### Minimum direct gap and ionisation energy for a set of films with (11-20) faces

The table below lists the minimum direct gap and ionisation energy of 9 films with (11-20) faces, calculated with HSE06@PBE in GPAW. Structural relaxation had been carried out beforehand with PBEsol, and the resulting structures were used without further change.

```
crystal	crystal structure	film	minimum direct gap (eV)	ionisation energy (eV)
BN(11-20)	wurtzite	10.2 Å	5.8	7.6
YAlO3(11-20)	P3m1	9.9 Å	5.0	7.2
MgZnO2(11-20)	R3m	6.5 Å	3.9	7.1
CdSe(11-20)	wurtzite	8.6 Å	2.4	6.4
CdTe(11-20)	wurtzite	13.8 Å	2.1	5.7
GaAlAs2(11-20)	R3m	10.0 Å	1.8	5.5
AlN(11-20)	P6_3/mmc	16.5 Å	3.2	5.4
GeSiC2(11-20)	R3m	9.5 Å, H-capped	3.1	5.4
Si5Ge(11-20)	P3m1	7.7 Å, H-capped	1.8	5.1
```

On the whole, the minimum direct gap is larger where the ionisation energy is higher. CdTe(11-20) departs from this tendency: its ionisation energy is higher than that of AlN(11-20) (5.7 eV against 5.4 eV), yet its minimum direct gap is smaller (2.1 eV against 3.2 eV).